Using VASP 6.6.1 with PBE, the formation energy and volume per atom of 9 crystals of space group I-43m that contain arsenic were calculated, and they are listed in the following table. The mean atomic mass in the table is not a calculated result but follows directly from the formula.

\begin{tabular}{lrrr}
\hline
crystal & formation energy (eV/atom) & mean atomic mass (u) & volume per atom (Å³) \\
\hline
La6Ni6As17 & -0.772 & 84.80 & 20.87 \\
La6Co6As17 & -0.692 & 84.85 & 20.82 \\
Nd6Co6As17 & -0.614 & 85.96 & 20.31 \\
Tm6Mn6As17 & -0.380 & 90.24 & 20.28 \\
Sm6Co6As17 & -0.593 & 87.22 & 19.95 \\
Tb6Ni6As17 & -0.623 & 88.95 & 19.58 \\
Ca3Ni4As4 & -0.691 & 59.52 & 18.16 \\
Ni3Si3Ge2As6 & 0.002 & 61.08 & 18.16 \\
Ni3Pd2Si3As6 & 0.001 & 65.91 & 17.71 \\
\hline
\end{tabular}

Among these crystals, the volume per atom is largest for La6Ni6As17 (20.87 Å³) and smallest for Ni3Pd2Si3As6 (17.71 Å³). As a tendency, the formation energy decreases as the volume per atom increases, so crystals with a larger volume per atom mostly show a lower formation energy. Compared with Ca3Ni4As4, Tm6Mn6As17 has a larger volume per atom (20.28 Å³ against 18.16 Å³) but a higher formation energy (-0.380 eV/atom against -0.691 eV/atom), which runs against the trend. For the 5 crystals that contain nickel, the mean volume per atom comes to 18.90 Å³. The remaining crystals have a mean of 20.34 Å³.